The table lists the formation energy, effective electron mass and volume per atom of 14 crystals of space group P3m1 that contain oxygen, which I calculated with PBEsol in the unnamed code.

| crystal | formation energy (eV/atom) | electron mass (mₑ) | volume per atom (Å³) |
|---|---|---|---|
| Hf2SiPbO8 | -2.36 | 0.548 | 26.952 |
| ZrSiSn2O8 | -2.09 | 0.742 | 25.744 |
| HfSiSn2O8 | -2.10 | 0.687 | 25.602 |
| TiSiSn2O8 | -2.07 | 0.727 | 24.322 |
| HfSiGe2O8 | -2.29 | 0.533 | 21.956 |
| Si2GeSnO8 | -2.02 | 0.563 | 20.387 |
| SiSn2CO8 | -1.45 | 0.426 | 19.980 |
| HfSi3O8 | -2.89 | 0.664 | 19.789 |
| Si2SnCO8 | -1.88 | 0.804 | 17.476 |
| Cd2H2BrClO2 | -1.11 | 0.270 | 15.384 |
| LaY2ScO6 | -3.48 | 1.317 | 13.311 |
| LaY2GaO6 | -2.95 | 0.639 | 13.063 |
| LiPSO | -0.77 | 0.327 | 12.679 |
| LaSc3O6 | -3.41 | 1.237 | 12.115 |

The formation energy and the volume per atom do not appear to be related in any clear way here. For the 9 crystals that contain silicon, the volume per atom averages 22.468 Å³, while the others average 13.310 Å³.